Listed here are 8 crystals that contain magnesium with their mean nearest-neighbour distance, density and band gap. These are calculated values, obtained with PBEsol in Quantum ESPRESSO, not measurements.

```
crystal    structure  mean nearest-neighbour distance (Å)  density (g/cm³)  band gap (eV)
MgZnCd2O4       P3m1                                 2.04            5.631            0.3
Mg2CdPbF8     I4/mmm                                 2.25            5.746            3.7
MgCd2Se3      P6_3mc                                 2.61            4.881            1.0
MgZn2           C2/c                                 2.71            5.375            0.0
Y2MgNiCu        Cmmm                                 2.73            5.363            0.0
MgAl7          P-6m2                                 2.85            2.625            0.0
MgAl3           Cmmm                                 2.90            2.498            0.0
Mg5Ag            R32                                 3.04            3.112            0.0
```

Broadly, the mean nearest-neighbour distance moves against the density: a higher density mostly goes with a smaller mean nearest-neighbour distance. One exception is Mg2CdPbF8. Its density is higher than that of MgZnCd2O4 (5.746 g/cm³ against 5.631 g/cm³), yet its mean nearest-neighbour distance is larger (2.25 Å against 2.04 Å). Among these crystals the mean nearest-neighbour distance is largest for Mg5Ag and smallest for MgZnCd2O4, with values of 3.04 Å and 2.04 Å.